Crystals of the WC type, density and volume per atom

Here are calculated density and volume per atom for 15 crystals of the WC type. The calculations were done with PBE in VASP 6.6.1. I took the mean atomic mass straight from the formula, not from the calculations.

```
crystal,mean atomic mass (u),density (g/cm³),volume per atom (Å³)
TaOs,185.6,19.0,16.21
PdRe,146.3,16.4,14.83
AuPd,151.7,15.1,16.64
BiN,111.5,10.8,17.20
HfI,152.7,10.4,24.32
CdMo,104.2,9.6,17.95
AlRu,64.0,7.5,14.13
CuO,39.8,6.8,9.69
CoSi,43.5,6.4,11.30
CaRu,70.6,6.0,19.60
CuP,47.3,5.2,14.96
ZnS,48.7,4.7,17.29
RbCu,74.5,2.8,43.90
MgS,28.2,2.5,18.64
CaLi,23.5,1.2,33.52
```

- I see a general tendency for a higher mean atomic mass to go with a higher density.
- RbCu does not fit the trend. Compared with CuO, its mean atomic mass is higher (74.5 u against 39.8 u), while its density is lower (2.8 g/cm³ against 6.8 g/cm³).
- I would have expected RbCu to be denser than CuO, given its heavier atoms. Its volume per atom is larger, though (43.90 Å³ against 9.69 Å³), and with density equal to mean atomic mass over volume per atom, that explains the result.
- Density ranges from 1.2 g/cm³ for CaLi up to 19.0 g/cm³ for TaOs.